Calculations with LDA (VWN) in FLEUR supplied the densities of states near the Fermi level shown here for 18 crystals that contain titanium. Before the calculations, each structure was relaxed with r2SCAN. Unlike the other columns, the mean atomic mass comes directly from the formula, not from calculation.

```
crystal              mean atomic mass (u)  DOS within 0.2 eV of the Fermi level (states/eV per atom)
Zr4TiN5 (Immm)                       48.3                                                       0.36
TiH2 (rutile)                        16.6                                                       0.35
Ti2TaAlW4 (P4/mmm)                  129.9                                                       1.18
TiW3Si5 (Cm)                         82.2                                                       0.22
Zr2HfTiN4 (Pmm2)                     58.1                                                       0.29
Ti3Cu4 (I4/mmm)                      56.8                                                       0.63
Ti4CN3 (Cmmm)                        30.7                                                       0.37
ZrTi3N4 (Pmmm)                       36.4                                                       0.40
TiTa2NbC4 (C2/m)                     68.8                                                       0.33
Ti2TaGe6 (C222)                      79.2                                                       0.35
TiTaNb2Cu4 (P4mm)                    83.6                                                       0.80
Ti3TaSi4 (Pmmm)                      54.6                                                       0.62
Ti3Co3Si2Pb (P-62m)                  64.9                                                       0.76
Ti2V2Si3Ge (Pm)                      44.3                                                       0.71
Ti3Sn (P6_3/mmc)                     65.6                                                       1.06
Ti2TaPd3Ge3 (Amm2)                   90.4                                                       0.52
ZrHfTiN3 (P3m1)                      59.9                                                       0.35
HfTi3N4 (Pmmm)                       47.3                                                       0.39
```

Sorted by mean atomic mass, the crystals fall in no recognizable order of density of states near the Fermi level. Close in mean atomic mass, at 82.2 u and 83.6 u, the crystals TiW3Si5 and TiTaNb2Cu4 still differ markedly in density of states near the Fermi level, with 0.22 states/eV per atom and 0.80 states/eV per atom. Ti2TaAlW4 has the highest density of states near the Fermi level in the table, at 1.18 states/eV per atom, and TiW3Si5 the lowest, at 0.22 states/eV per atom.